## Calculated density of states near the Fermi level and net spin moment per atom for crystals of space group R3m

Below are density of states near the Fermi level and net spin moment per atom for 11 crystals of space group R3m. They come from calculations with PBE, carried out in FLEUR. All structures had first been relaxed using PBEsol. Unlike the other columns, the mean atomic mass is taken from the formula rather than calculated.

```json
[
  {"crystal": "V2CoNiSi2", "mean atomic mass (u)": 46, "DOS within 0.2 eV of the Fermi level (states/eV per atom)": 0.961, "net moment per atom (μB)": 0.1},
  {"crystal": "TaMnB4", "mean atomic mass (u)": 47, "DOS within 0.2 eV of the Fermi level (states/eV per atom)": 0.401, "net moment per atom (μB)": 0.2},
  {"crystal": "V2Mn3Ga2Co", "mean atomic mass (u)": 58, "DOS within 0.2 eV of the Fermi level (states/eV per atom)": 0.475, "net moment per atom (μB)": 0.2},
  {"crystal": "CoNi2Cu2", "mean atomic mass (u)": 61, "DOS within 0.2 eV of the Fermi level (states/eV per atom)": 0.950, "net moment per atom (μB)": 0.5},
  {"crystal": "KTiPI", "mean atomic mass (u)": 61, "DOS within 0.2 eV of the Fermi level (states/eV per atom)": 0.551, "net moment per atom (μB)": 0.2},
  {"crystal": "HfCrCN", "mean atomic mass (u)": 64, "DOS within 0.2 eV of the Fermi level (states/eV per atom)": 0.503, "net moment per atom (μB)": 0.6},
  {"crystal": "V2NiPtSi2", "mean atomic mass (u)": 69, "DOS within 0.2 eV of the Fermi level (states/eV per atom)": 0.913, "net moment per atom (μB)": 0.3},
  {"crystal": "CoNi2Ru", "mean atomic mass (u)": 69, "DOS within 0.2 eV of the Fermi level (states/eV per atom)": 1.297, "net moment per atom (μB)": 0.5},
  {"crystal": "Co2NiAg", "mean atomic mass (u)": 71, "DOS within 0.2 eV of the Fermi level (states/eV per atom)": 0.921, "net moment per atom (μB)": 1.0},
  {"crystal": "Co3Ni3Pt", "mean atomic mass (u)": 78, "DOS within 0.2 eV of the Fermi level (states/eV per atom)": 1.231, "net moment per atom (μB)": 1.0},
  {"crystal": "CrAgTeSe", "mean atomic mass (u)": 92, "DOS within 0.2 eV of the Fermi level (states/eV per atom)": 0.437, "net moment per atom (μB)": 0.8}
]
```

- There is a tendency for mean atomic mass and net spin moment per atom to go up together, with some exceptions.
- Compare V2NiPtSi2 and CoNi2Cu2: mean atomic mass 69 u and 61 u, net spin moment per atom 0.3 μB and 0.5 μB. Here the crystal with the higher mean atomic mass has the smaller net spin moment per atom, against the trend.
- Averaged over the 3 crystals that contain vanadium, the net spin moment per atom is 0.2 μB. For the rest it is 0.6 μB.